For 9 zinc vacancies, the defect formation energy and maximum shift of a host atom were calculated with SevenNet at the SevenNet-0 level. The results are given in the table.

```
crystal      crystal structure                                                                              defect  defect formation energy (eV)  max. shift of a host atom (Å)
Zn5Cd2Se2S5                R3m                                          Zn vacancy (site 1 of 5), cell of 41 atoms                          3.39                          0.119
Zn                         hcp                                                        Zn vacancy, cell of 35 atoms                          0.34                          0.122
MgZn2O3                 Cmc2_1                                          Zn vacancy (site 1 of 2), cell of 23 atoms                          5.60                          0.323
ZnS                        R3m                                          Zn vacancy (site 1 of 3), cell of 23 atoms                          1.80                          0.089
Zn3BeO4                  I-42m                                          Zn vacancy (site 1 of 2), cell of 31 atoms                          4.90                          0.198
Zn5TeC2                  P-62m  Zn vacancy (site 2 of 2), −2% biaxial strain in the (0001) plane, cell of 23 atoms                          1.34                          0.414
ZnO                        R3m                 Zn vacancy, +1% biaxial strain in the (111) plane, cell of 31 atoms                          2.51                          0.280
Mg2ZnO3                 P2_1/m                                                        Zn vacancy, cell of 23 atoms                          4.84                          0.123
Zn2SeS                     R3m                                 Zn vacancy (next to 3 S and 1 Se), cell of 27 atoms                          2.65                          0.096
```

The extremes of the defect formation energy are given by the Zn vacancy in MgZn2O3 with 5.60 eV at the upper end and by the Zn vacancy in Zn with 0.34 eV at the lower end. The defect formation energy and the maximum shift of a host atom appear to be unrelated within this set. For the 4 entries that contain oxygen, the defect formation energy averages 4.46 eV. The remaining entries average 1.90 eV.